Density of states near the Fermi level and maximum atomic spin moment of point defects in crystals that contain nickel

Calculations with r2SCAN, run in the unnamed plane-wave code, supply the density of states near the Fermi level and maximum atomic spin moment of the 11 point defects in crystals that contain nickel in the table.

```json
[
  {"crystal": "MnFeNi3Pd3", "crystal structure": "Pmmm", "defect": "16.7% Li", "DOS within 0.4 eV of the Fermi level (states/eV per atom)": 0.48, "max. spin moment of an atom (μB)": 4.0},
  {"crystal": "KNi2Se2", "crystal structure": "I4/mmm", "defect": "Mn-doped, cell of 25 atoms", "DOS within 0.4 eV of the Fermi level (states/eV per atom)": 0.66, "max. spin moment of an atom (μB)": 3.9},
  {"crystal": "NiCu3", "crystal structure": "Fm-3m", "defect": "Mn-doped, cell of 32 atoms", "DOS within 0.4 eV of the Fermi level (states/eV per atom)": 0.46, "max. spin moment of an atom (μB)": 3.8},
  {"crystal": "MnNiP", "crystal structure": "P-62m", "defect": "As-doped, cell of 27 atoms", "DOS within 0.4 eV of the Fermi level (states/eV per atom)": 0.47, "max. spin moment of an atom (μB)": 3.5},
  {"crystal": "CoNiRu2", "crystal structure": "Pmmm", "defect": "25% Fe", "DOS within 0.4 eV of the Fermi level (states/eV per atom)": 1.06, "max. spin moment of an atom (μB)": 3.1},
  {"crystal": "CoNiB", "crystal structure": "Ima2", "defect": "12.5% Mn", "DOS within 0.4 eV of the Fermi level (states/eV per atom)": 0.67, "max. spin moment of an atom (μB)": 3.1},
  {"crystal": "Al2NiCu", "crystal structure": "Cm", "defect": "25% Fe", "DOS within 0.4 eV of the Fermi level (states/eV per atom)": 0.30, "max. spin moment of an atom (μB)": 1.9},
  {"crystal": "LiNiP2O7", "crystal structure": "C2", "defect": "P vacancy, cell of 32 atoms", "DOS within 0.4 eV of the Fermi level (states/eV per atom)": 0.21, "max. spin moment of an atom (μB)": 1.6},
  {"crystal": "InNi", "crystal structure": "CsCl type", "defect": "6.25% Co", "DOS within 0.4 eV of the Fermi level (states/eV per atom)": 0.46, "max. spin moment of an atom (μB)": 1.5},
  {"crystal": "Ni", "crystal structure": "fcc", "defect": "12.5% W", "DOS within 0.4 eV of the Fermi level (states/eV per atom)": 1.00, "max. spin moment of an atom (μB)": 0.9},
  {"crystal": "NbNiGe2", "crystal structure": "P4/nmm", "defect": "Nb interstitial, cell of 33 atoms", "DOS within 0.4 eV of the Fermi level (states/eV per atom)": 0.49, "max. spin moment of an atom (μB)": 0.2}
]
```

The maximum atomic spin moment varies from crystal to crystal without any evident link to the density of states near the Fermi level. Of all entries, CoNiRu2 with 25% Fe shows the highest density of states near the Fermi level (1.06 states/eV per atom), while the P vacancy in LiNiP2O7 shows the lowest (0.21 states/eV per atom).